Calculated degree of spin polarisation near the Fermi level and volume per atom of crystals that contain manganese

Please find below the degree of spin polarisation near the Fermi level and volume per atom of 8 crystals that contain manganese, which I calculated with LDA in CP2K.

```
crystal            degree of spin polarisation (%)  volume per atom (Å³)
Mn4PbTe4Se (R3m)                                61                30.439
RbMnP (P4/nmm)                                  47                25.246
MnInF4 (P-43m)                                  46                17.345
MnAs (Pnma)                                     27                13.256
MnAl (P4/mmm)                                   39                12.277
MnCo (CsCl type)                                80                10.758
MnFe2Si (Heusler)                               98                10.274
MnB (Pnma)                                      30                 7.871
```

Across these crystals, the degree of spin polarisation near the Fermi level and the volume per atom vary without any clear relation to each other. In the table, Mn4PbTe4Se has the largest volume per atom and MnB the smallest volume per atom, with values of 30.439 Å³ and 7.871 Å³ respectively.

As a rule, LDA underestimates volumes a little, so the densities it gives are slightly above the measured values.